Here 13 crystals that contain aluminium are listed with maximum atomic spin moments. These values were calculated in CP2K with LDA. The structures used here come from an earlier relaxation with PBEsol. The mean atomic mass is not a calculated result. It follows from the formula.

```
crystal,mean atomic mass (u),max. spin moment of an atom (μB)
AlNi2O4 (spinel),29.77,1.14
La3TiAl2O9 (P4/mmm),44.17,0.00
V2Al3As3 (R32),50.95,1.31
LaTiAl2O6 (I-42m),33.67,1.01
La2AlFeO6 (R-3),45.66,4.06
AlFe2Bi3O9 (Cmmm),60.64,2.90
AlFeBi2O6 (R-3),59.68,4.10
Cr4AlCuSe8 (F-43m),66.45,3.25
TiAl (WC type),37.42,0.00
La3AlFe2O9 (Cmmm),46.63,2.86
AlFeBi2O6 (R3),59.68,4.09
AlFeCo2 (Cmmm),50.17,2.87
AlInFe2Co4 (R-3m),61.15,2.86
```

The table shows a tendency. As the maximum atomic spin moment grows, the mean atomic mass mostly grows as well. One exception is La2AlFeO6. Its maximum atomic spin moment of 4.06 μB exceeds the 2.86 μB of AlInFe2Co4. Its mean atomic mass, 45.66 u, is nevertheless lower than the 61.15 u of AlInFe2Co4. AlFeBi2O6 (R-3) and Cr4AlCuSe8 form another exception. AlFeBi2O6 (R-3) has the larger maximum atomic spin moment of the two, at 4.10 μB against 3.25 μB. Its mean atomic mass, however, is lower than that of Cr4AlCuSe8, at 59.68 u against 66.45 u. Averaged over the 3 crystals that contain titanium, the maximum atomic spin moment is 0.34 μB. Averaged over the others, it is 2.94 μB.

These results say nothing about whether each crystal can be synthesized. Some of the crystals exist only on paper.